For 16 crystals of three elements, the following table gives the refractive index at 193 nm, median optical transition energy, onset of strong absorption and refractive index at 589 nm as calculated with r2SCAN (shifted to the G0W0@HSE06 gap) in VASP 6.6.1.

```
crystal,structure,refractive index at 193 nm,median optical transition energy (eV),onset of absorption above 10 per μm (eV),refractive index at 589 nm
PbTiO3,P4mm,3.057,8.06,4.90,2.381
SiC2N4,Pn-3m,1.786,9.92,7.74,1.517
YAlO3,cubic perovskite,2.382,11.45,6.96,1.940
Si2PN3,P2_1,2.974,7.94,4.06,2.588
LaSO,Cmce,3.264,9.11,5.16,2.226
TiSnO3,P4mm,2.867,8.05,4.16,2.373
GeCO4,I-4,1.715,16.06,9.42,1.603
SiGeO4,I-4,1.528,16.29,9.76,1.452
TiGeO4,I-4,1.676,12.25,8.43,1.512
Ge2PN3,P2_1,2.490,6.11,2.94,3.097
InAgSe2,I-42d,2.268,5.18,2.30,2.867
Pb3Te2Se,I4/mmm,1.174,2.56,1.61,6.622
GeSnO4,I-4,1.883,13.11,6.69,1.547
Ge3Te2Se,I4/mmm,1.324,1.32,0.61,3.549
LaSeO,Cmce,2.234,7.44,3.53,2.536
CaAg2S2,P-3m1,2.630,6.70,3.61,2.679
```

Looking down the refractive index at 193 nm column, the largest value belongs to LaSO (3.264) and the smallest to Pb3Te2Se (1.174). For these crystals, the refractive index at 193 nm and the refractive index at 589 nm appear to vary independently of each other. On average, the refractive index at 193 nm is 1.769 for the 6 crystals that contain germanium and 2.464 for the rest.